## Computed volume per atom and Fermi velocity of selected crystals of three elements

We calculated the volume per atom and Fermi velocity of 11 crystals of three elements with PW91 in GPAW, and the table summarizes the results.

| crystal | structure | volume per atom (Å³) | mean Fermi velocity (×10⁵ m/s) |
|---|---|---|---|
| TiNbC2 | P4/mmm | 10.74 | 6.14 |
| AlNiPt | I4mm | 13.31 | 5.21 |
| ScAgSe2 | P4/mmm | 21.47 | 4.99 |
| ZrVC2 | R-3m | 10.93 | 3.86 |
| TaNbC2 | P4/mmm | 11.22 | 8.42 |
| TiVC2 | P4/mmm | 9.58 | 4.17 |
| ScZn2Ni | Heusler | 14.77 | 4.87 |
| NbWMo | P3m1 | 16.53 | 7.71 |
| ZrTaSi2 | P4/mmm | 18.23 | 4.44 |
| TiNbRu2 | Heusler | 15.30 | 3.23 |
| TiTaC2 | P4/mmm | 10.75 | 6.69 |

Sorting the table by volume per atom does not bring the Fermi velocity into any recognizable order. The series TiVC2 9.58 Å³, TiNbC2 10.74 Å³, TiTaC2 10.75 Å³ replaces one element by the next one down its group each time. The volume per atom goes up at each step. The mean volume per atom is 10.64 Å³ for the 5 crystals that contain carbon and 16.60 Å³ for all others. ScAgSe2 has the largest volume per atom in the table (21.47 Å³), and TiVC2 the smallest (9.58 Å³).